Calculated elastic constant C33, formation energy and bulk modulus for crystals that contain tin

The values below were calculated, not measured. They cover elastic constant C33, formation energy and bulk modulus for 17 crystals that contain tin and were obtained with PET-OMat-S in UPET 0.3.1.

| crystal | structure | C33 (GPa) | formation energy (eV/atom) | bulk modulus (GPa) |
|---|---|---|---|---|
| ZrSi5SnC5 | P3 | 391.27 | 0.31 | 156.2 |
| Si4SnC5 | I-4m2 | 331.17 | 0.01 | 185.8 |
| Ni3Pt3Sn2 | P-4m2 | 252.60 | −0.31 | 178.4 |
| InNi9Sn2 | P-6m2 | 207.26 | 0.32 | 120.7 |
| Cr4Sn2CN | P-3m1 | 194.34 | −0.08 | 114.3 |
| CoCu2Sn | P4mm | 190.92 | 0.14 | 122.8 |
| Cr2Pt2SnSb | R3m | 160.97 | −0.15 | 114.2 |
| Si14SnC | P-42m | 140.99 | 0.11 | 89.4 |
| CuAuSn2 | P-31m | 128.54 | −0.12 | 69.3 |
| Sc6SiSnB | P-6 | 122.51 | −0.46 | 78.0 |
| Cu2AuSn3 | P-3m1 | 121.62 | −0.09 | 74.9 |
| Ag5Sn | R32 | 120.23 | −0.02 | 77.0 |
| Mg2CdSn2S5 | I4/mmm | 89.88 | −0.78 | 54.4 |
| InAgSn | P3m1 | 86.00 | 0.03 | 44.4 |
| Si3Sn3P8 | P-6 | 84.52 | 0.17 | 49.4 |
| GeSnPb2 | P3m1 | 64.81 | 0.21 | 30.3 |
| CdSnSb2 | R3m | 50.64 | 0.01 | 34.7 |

In most pairs of crystals, the one with the higher bulk modulus also had the higher elastic constant C33. The comparison of Ag5Sn with CuAuSn2 ran the other way. With 77.0 GPa against 69.3 GPa, Ag5Sn had the higher bulk modulus, yet its elastic constant C33 of 120.23 GPa was lower than the 128.54 GPa of CuAuSn2. Crystals that contain carbon, 4 in all, averaged 136.4 GPa in bulk modulus, against 80.7 GPa for the remaining ones. The highest bulk modulus was found for Si4SnC5, at 185.8 GPa. The lowest bulk modulus was that of GeSnPb2, at 30.3 GPa.